## Crystals of space group C2/m and their electronic permittivity, maximum zone-centre phonon frequency without LO shift and volume per atom

In this section I turn to 7 crystals of space group C2/m. Their electronic permittivity, maximum zone-centre phonon frequency without LO shift and volume per atom, as listed below, come from calculations with PBE that I carried out in the unnamed plane-wave code.

```
crystal,electronic relative permittivity,"max. phonon at Γ, no LO shift (cm⁻¹)",volume per atom (Å³)
Ba2SiN2Cl2,3.5,1223,26.8
NaLi2Bi3S6,9.1,252,22.7
Sc3In2N5,9.7,522,12.1
Na2CO3,2.3,1402,12.0
Sc3Ga2N5,9.7,591,10.9
Sc4Al3InN8,8.4,680,10.6
Sc2AlN3,9.1,646,10.5
```

Of the crystals in the table, Na2CO3 has the highest maximum zone-centre phonon frequency without LO shift, 1402 cm⁻¹, and NaLi2Bi3S6 the lowest, 252 cm⁻¹. I find that electronic permittivity and maximum zone-centre phonon frequency without LO shift tend to move in opposite directions: where the electronic permittivity is higher, the maximum zone-centre phonon frequency without LO shift is usually lower. Consider Sc3Ga2N5 and NaLi2Bi3S6. The electronic permittivity is 9.7 for Sc3Ga2N5 and 9.1 for NaLi2Bi3S6, so Sc3Ga2N5 has the higher electronic permittivity. Its maximum zone-centre phonon frequency without LO shift, however, is higher: 591 cm⁻¹, as against 252 cm⁻¹.

The volumes here come from PBE, which usually overestimates them slightly. The densities are therefore slightly underestimated.